### Band gap and electron affinity of films with (100) faces that contain selenium: calculated values

For 14 films with (100) faces that contain selenium, the band gap and electron affinity were calculated with PBEsol, using VASP 6.6.1, and are listed below.

```
crystal         crystal structure    film  band gap (eV)  electron affinity (eV)
CdSeO4(100)                Pmn2_1   9.9 Å           2.12                     5.8
Hg5TeSe4(100)               I-4m2   8.8 Å           0.46                     4.7
Pb4TeSeS2(100)               C2/m  21.1 Å           0.53                     4.6
Ga2SeS(100)                Pmn2_1   7.5 Å           1.28                     4.4
Cd5SeS4(100)                 Imm2   8.3 Å           1.60                     4.3
BiSbSe3(100)                 Pnma  17.4 Å           0.93                     4.3
MgCd4Se4S(100)               Imm2   8.5 Å           1.54                     4.3
Te8Se(100)                     C2  11.1 Å           0.58                     4.2
Cd3Te2Se(100)                Imm2   9.0 Å           1.42                     4.0
Pb5Te2Se3(100)               C2/m   6.4 Å           0.80                     3.9
Pb4TeSe2S(100)             I4/mmm   9.2 Å           0.34                     3.9
Zn3Te2Se(100)                Imm2   6.3 Å           1.59                     3.8
Mg2SeS(100)                  Pmmn   3.8 Å           1.90                     3.5
Pb2SeS(100)                Pmn2_1   4.3 Å           1.59                     3.2
```

The electron affinity is largest for CdSeO4(100), at 5.8 eV, and smallest for Pb2SeS(100), at 3.2 eV. The band gap and the electron affinity appear unrelated in these data.

The 4 crystals that contain cadmium have a mean electron affinity of 4.6 eV, the others a mean of 4.0 eV. The band gap of Cd5SeS4(100), 1.60 eV, is close to that of Pb2SeS(100), 1.59 eV. Their electron affinities differ clearly: 4.3 eV against 3.2 eV.